### The volume per atom and density of crystals that contain oxygen

The table below lists the volume per atom and density of 6 crystals that contain oxygen, calculated with SevenNet-0 in SevenNet. The mean atomic mass requires no calculation, since it is determined by the formula alone.

\begin{tabular}{lrrrr}
\hline
crystal & structure & mean atomic mass (u) & volume per atom (Å³) & density (g/cm³) \\
\hline
ZrHfO4 & P4/nbm & 56 & 11.3 & 8.185 \\
Ta3VO10 & Pm & 54 & 13.8 & 6.502 \\
SrSnO3 & Imma & 51 & 13.8 & 6.125 \\
NaFe4BiO8 & R3m & 42 & 12.5 & 5.543 \\
YV2InO8 & I-4 & 36 & 11.9 & 5.052 \\
MgAlGaO4 & Cm & 26 & 10.1 & 4.329 \\
\hline
\end{tabular}

The ranking by density and the ranking by mean atomic mass coincide for every crystal in the table. Of all entries, ZrHfO4 shows the highest density and MgAlGaO4 the lowest, with values of 8.185 g/cm³ and 4.329 g/cm³.